Computed values of c-axis lattice thermal conductivities at 300 K in crystals that contain aluminium

UPET 0.3.1 was used with PET-OMAD-S to calculate c-axis lattice thermal conductivities at 300 K. The calculations cover 16 crystals that contain aluminium. The table below gives the results. Mean atomic masses are taken from the chemical formulas. They are not outputs of the calculations.

```json
[
  {"crystal": "AlGa3P4 (I-42m)", "mean atomic mass (u)": 45.01, "c-axis lattice thermal conductivity at 300 K (W/(m K))": 47},
  {"crystal": "AlGa4N5 (I-4m2)", "mean atomic mass (u)": 37.59, "c-axis lattice thermal conductivity at 300 K (W/(m K))": 67},
  {"crystal": "AlGa2P3 (I-4m2)", "mean atomic mass (u)": 43.23, "c-axis lattice thermal conductivity at 300 K (W/(m K))": 36},
  {"crystal": "AlGa2AsP2 (I-4m2)", "mean atomic mass (u)": 50.55, "c-axis lattice thermal conductivity at 300 K (W/(m K))": 19},
  {"crystal": "Al2GaInN4 (I-4)", "mean atomic mass (u)": 36.82, "c-axis lattice thermal conductivity at 300 K (W/(m K))": 46},
  {"crystal": "Al2GaAs2P (I-4m2)", "mean atomic mass (u)": 50.75, "c-axis lattice thermal conductivity at 300 K (W/(m K))": 19},
  {"crystal": "AlGa4Sb5 (I-4m2)", "mean atomic mass (u)": 91.47, "c-axis lattice thermal conductivity at 300 K (W/(m K))": 18},
  {"crystal": "LaAlO3 (R-3c)", "mean atomic mass (u)": 42.78, "c-axis lattice thermal conductivity at 300 K (W/(m K))": 7},
  {"crystal": "YAlN2 (P3m1)", "mean atomic mass (u)": 35.98, "c-axis lattice thermal conductivity at 300 K (W/(m K))": 14},
  {"crystal": "AlInSbAs (R3m)", "mean atomic mass (u)": 84.62, "c-axis lattice thermal conductivity at 300 K (W/(m K))": 13},
  {"crystal": "Ga3AlAs4 (I-42m)", "mean atomic mass (u)": 66.98, "c-axis lattice thermal conductivity at 300 K (W/(m K))": 24},
  {"crystal": "AlInAsP (R3m)", "mean atomic mass (u)": 61.92, "c-axis lattice thermal conductivity at 300 K (W/(m K))": 25},
  {"crystal": "ScAl3N4 (P3m1)", "mean atomic mass (u)": 22.74, "c-axis lattice thermal conductivity at 300 K (W/(m K))": 48},
  {"crystal": "Sc3AlInN5 (R3m)", "mean atomic mass (u)": 34.67, "c-axis lattice thermal conductivity at 300 K (W/(m K))": 7},
  {"crystal": "Sc2AlInN4 (R-3m)", "mean atomic mass (u)": 35.97, "c-axis lattice thermal conductivity at 300 K (W/(m K))": 5},
  {"crystal": "Al2GaAs3 (I-4m2)", "mean atomic mass (u)": 58.08, "c-axis lattice thermal conductivity at 300 K (W/(m K))": 27}
]
```

Knowing the c-axis lattice thermal conductivity at 300 K of a crystal in this table says little about its mean atomic mass.